Films with (110) faces: ionisation energy, electron affinity and band gap

Calculations with r2SCAN+rVV10, run in VASP, provide the ionisation energy, electron affinity and band gap of the 7 films with (110) faces listed below. Before the calculations, the structures were relaxed with r2SCAN.

| crystal | crystal structure | film | ionisation energy (eV) | electron affinity (eV) | band gap (eV) |
|---|---|---|---|---|---|
| HgSe(110) | zinc blende | 13.0 Å | 5.5 | 5.0 | 0.50 |
| BP(110) | zinc blende | 14.4 Å | 5.7 | 5.1 | 0.60 |
| BN(110) | zinc blende | 3.8 Å | 6.5 | 5.4 | 1.05 |
| SiGe(110) | zinc blende | 7.9 Å, H-capped | 4.7 | 3.3 | 1.45 |
| CdSe(110) | zinc blende | 6.5 Å | 5.9 | 4.1 | 1.83 |
| AlN(110) | zinc blende | 7.7 Å | 5.7 | 2.9 | 2.79 |
| ZnS(110) | zinc blende | 5.7 Å | 6.2 | 3.4 | 2.83 |

A larger band gap is usually accompanied by a smaller electron affinity in this table. Not every pair follows the trend. BN(110), whose band gap is larger than that of HgSe(110) (1.05 eV versus 0.50 eV), has an electron affinity of 5.4 eV, which is larger than the 5.0 eV found for HgSe(110). Of all the entries, ZnS(110) shows the largest band gap (2.83 eV) and HgSe(110) the smallest (0.50 eV).